The following table holds calculated volume per atom, maximum zone-centre phonon frequency without LO shift and minimum optical phonon frequency for 8 crystals that contain oxygen. The calculations used SevenNet-l3i5 and were run in SevenNet.

```json
[
  {"crystal": "CaNb2PbO6", "structure": "P4mm", "volume per atom (Å³)": 13.5, "max. phonon at Γ, no LO shift (cm⁻¹)": 636.24, "min. optical phonon at Γ (cm⁻¹)": -86},
  {"crystal": "HfNbPb2O6", "structure": "P4mm", "volume per atom (Å³)": 14.3, "max. phonon at Γ, no LO shift (cm⁻¹)": 671.94, "min. optical phonon at Γ (cm⁻¹)": -62},
  {"crystal": "Ir3WO8", "structure": "Immm", "volume per atom (Å³)": 11.3, "max. phonon at Γ, no LO shift (cm⁻¹)": 693.82, "min. optical phonon at Γ (cm⁻¹)": 107},
  {"crystal": "SrZrSnPbO6", "structure": "Pm", "volume per atom (Å³)": 14.6, "max. phonon at Γ, no LO shift (cm⁻¹)": 711.55, "min. optical phonon at Γ (cm⁻¹)": 45},
  {"crystal": "SrCa2Zr3O9", "structure": "P4/mmm", "volume per atom (Å³)": 14.5, "max. phonon at Γ, no LO shift (cm⁻¹)": 789.85, "min. optical phonon at Γ (cm⁻¹)": -163},
  {"crystal": "NbWO5", "structure": "I4mm", "volume per atom (Å³)": 19.3, "max. phonon at Γ, no LO shift (cm⁻¹)": 799.64, "min. optical phonon at Γ (cm⁻¹)": -210},
  {"crystal": "NbAlO4", "structure": "C2/m", "volume per atom (Å³)": 12.2, "max. phonon at Γ, no LO shift (cm⁻¹)": 915.91, "min. optical phonon at Γ (cm⁻¹)": 111},
  {"crystal": "HfWO5", "structure": "I4mm", "volume per atom (Å³)": 19.8, "max. phonon at Γ, no LO shift (cm⁻¹)": 975.04, "min. optical phonon at Γ (cm⁻¹)": -167}
]
```

With 19.8 Å³, HfWO5 has the largest volume per atom of all, while the volume per atom of Ir3WO8, 11.3 Å³, is the smallest in the table. As a tendency, the minimum optical phonon frequency is lower in those crystals whose volume per atom is larger. SrZrSnPbO6 and CaNb2PbO6 depart from this pattern. The volume per atom is larger for SrZrSnPbO6 (14.6 Å³) than for CaNb2PbO6 (13.5 Å³), yet the minimum optical phonon frequency of SrZrSnPbO6, at 45 cm⁻¹, is higher than the -86 cm⁻¹ found for CaNb2PbO6. The mean volume per atom is 16.8 Å³ for the 3 crystals that contain tungsten and 13.8 Å³ for the others.

In the table, an imaginary phonon frequency is given as a negative number. A mode of this kind means that the structure, as given, is unstable.